The following table reports calculated band gaps for 6 crystals that contain barium. The calculations were made with rev-vdW-DF2, and Quantum ESPRESSO was used throughout. Structural relaxation preceded these calculations and was carried out with PBE. The mean atomic mass is not a result of the calculations. It follows directly from the chemical formula.

| crystal | band gap (eV) | mean atomic mass (u) |
|---|---|---|
| Ba6Bi2PN (P-3m1) | 0.42 | 128.69 |
| Ba3BiN (P6_3/mmc) | 0.75 | 127.00 |
| BaCdSbF (P4/nmm) | 0.25 | 97.62 |
| BaSrHf2O6 (Fm-3m) | 3.71 | 67.79 |
| BaSrHf2O6 (P4/mmm) | 3.70 | 67.79 |
| Ba2TiTaO6 (P4/mmm) | 0.00 | 59.95 |

Comparison of the band gap with the mean atomic mass reveals no consistent tendency in either direction. Averaged over the 3 crystals that contain oxygen, the band gap amounts to 2.47 eV. For the others, the average is 0.47 eV. It should be borne in mind that such calculations do not establish whether all these crystals can be made. Some of them are purely hypothetical.